Distance to the site's neighbours and change in volume per atom in point defects in crystals that contain tellurium

This entry collects distance to the site's neighbours and change in volume per atom for 7 point defects in crystals that contain tellurium. None of the values is measured: I calculated all of them in VASP with PBEsol.

| crystal | crystal structure | defect | mean distance to neighbours (Å) | change in volume (%) |
|---|---|---|---|---|
| MnAl2Te4 | I-42m | Ga-doped, cell of 28 atoms | 2.68 | -0.6 |
| Cd2Hg3Te5 | R3m | 16.7% Al | 2.73 | -0.6 |
| Te4Se5 | P1 | 6.25% I | 2.91 | 1.2 |
| Cd3Hg3TeSe5 | P3m1 | 11.1% In | 2.74 | 0.7 |
| Zn3Te2S | P3m1 | 25% Bi | 2.71 | 0.8 |
| CdHg2Te3 | Imm2 | Zn-doped, cell of 30 atoms | 2.65 | -1.4 |
| Sn4PbTe4Se | I4/mmm | 25% Sb | 3.08 | -2.0 |

Of the crystals listed, Sn4PbTe4Se with 25% Sb has the largest distance to the site's neighbours, 3.08 Å, and Zn-doped CdHg2Te3 the smallest, 2.65 Å. Knowing the change in volume per atom of a crystal in this table tells little about its distance to the site's neighbours. The 3 crystals that contain selenium have a mean distance to the site's neighbours of 2.91 Å. The others average 2.69 Å.